**The mean nearest-neighbour distance and minimum direct gap of crystals that contain zinc**

Calculated with RPBE+D3 in GPAW, the mean nearest-neighbour distance and minimum direct gap of 8 crystals that contain zinc are set out below. The column of mean atomic mass follows directly from each formula rather than from the calculations.

| crystal | structure | mean nearest-neighbour distance (Å) | mean atomic mass (u) | minimum direct gap (eV) |
|---|---|---|---|---|
| ZnS | wurtzite | 2.34 | 49 | 2.4 |
| Zn2SeS | P-4m2 | 2.38 | 60 | 1.8 |
| ZnO | wurtzite | 2.01 | 41 | 0.8 |
| ZnSe | zinc blende | 2.46 | 72 | 1.4 |
| ZnTe | wurtzite | 2.65 | 96 | 1.4 |
| ZnSe | wurtzite | 2.46 | 72 | 1.5 |
| CaZn2P2 | P-3m1 | 2.54 | 47 | 1.1 |
| ZnHg2Te3 | C2 | 2.70 | 142 | 0.9 |

The largest mean nearest-neighbour distance in the table belongs to ZnHg2Te3, at 2.70 Å, and the smallest to ZnO, at 2.01 Å. The mean nearest-neighbour distances and mean atomic masses broadly rise together: crystals with a larger mean nearest-neighbour distance mostly show a higher mean atomic mass. One departure from the tendency involves CaZn2P2 and Zn2SeS. Although CaZn2P2 has the larger mean nearest-neighbour distance of the two, at 2.54 Å against 2.38 Å, its mean atomic mass of 47 u is lower than the 60 u of Zn2SeS.